### The density and mean nearest-neighbour distance of crystals that contain iron

I ran PET-OMAD-S calculations in UPET 0.3.1 for 11 crystals that contain iron, and the table gives the density and mean nearest-neighbour distance that came out of them.

| crystal | structure | density (g/cm³) | mean nearest-neighbour distance (Å) |
|---|---|---|---|
| LiFeP | P4/nmm | 4.0 | 2.32 |
| V2CrFe | Heusler | 7.5 | 2.47 |
| HfFeSe | half-Heusler | 10.9 | 2.49 |
| FeNiSi2 | P2_1 | 6.6 | 2.29 |
| FeB4 | Pnnm | 4.7 | 1.76 |
| LiZnFe2As2 | Pmma | 6.7 | 2.40 |
| FeTeS | P2_1/c | 7.1 | 2.37 |
| FeTe2 | Pnnm | 8.4 | 2.52 |
| Fe2SeS | P-6m2 | 7.3 | 2.31 |
| HfFe2MoSb2 | R3m | 10.1 | 2.48 |
| FeCo | WC type | 9.7 | 2.39 |

On the whole, the density is higher where the mean nearest-neighbour distance is larger, though not in every case. The tendency does not hold for LiFeP and FeNiSi2. The mean nearest-neighbour distance of LiFeP is 2.32 Å and that of FeNiSi2 is 2.29 Å, but the density of LiFeP, 4.0 g/cm³, is lower than the 6.6 g/cm³ of FeNiSi2. Of all the crystals here, HfFeSe has the highest density (10.9 g/cm³), while LiFeP has the lowest (4.0 g/cm³). The mean nearest-neighbour distance of V2CrFe (2.47 Å) is close to that of HfFeSe (2.49 Å). Their densities, however, differ clearly, at 7.5 g/cm³ and 10.9 g/cm³.